Here are 6 crystals of three elements with their degree of spin polarisation near the Fermi level, volume per atom and net spin moment per atom, calculated with PBE using VASP 6.6.1. Only the mean atomic mass is not a result of the calculations, since it follows from the formula.

<table>
<tr><th>crystal</th><th>structure</th><th>degree of spin polarisation (%)</th><th>mean atomic mass (u)</th><th>volume per atom (Å³)</th><th>net moment per atom (μB)</th></tr>
<tr><td>GdCuSb2</td><td>P4/nmm</td><td>15.00</td><td>116.08</td><td>23.352</td><td>1.7</td></tr>
<tr><td>Mn3Ni3Ge2</td><td>R-3m</td><td>11.22</td><td>60.77</td><td>11.834</td><td>0.8</td></tr>
<tr><td>TiAl2Cu</td><td>Imm2</td><td>3.24</td><td>41.34</td><td>15.133</td><td>0.1</td></tr>
<tr><td>ZnCu3O4</td><td>Imm2</td><td>17.07</td><td>40.00</td><td>11.351</td><td>0.1</td></tr>
<tr><td>FeCoB2</td><td>I-4m2</td><td>46.95</td><td>34.10</td><td>7.945</td><td>0.4</td></tr>
<tr><td>FeBC</td><td>P6_3mc</td><td>26.48</td><td>26.22</td><td>8.007</td><td>0.9</td></tr>
</table>

Of all the crystals here, GdCuSb2 has the largest volume per atom (23.352 Å³) and FeCoB2 the smallest (7.945 Å³). There is a tendency for a higher mean atomic mass to come with a larger volume per atom. Compare Mn3Ni3Ge2 with TiAl2Cu. The mean atomic mass of Mn3Ni3Ge2 is higher (60.77 u against 41.34 u), and still its volume per atom of 11.834 Å³ is smaller than that of TiAl2Cu, which is 15.133 Å³.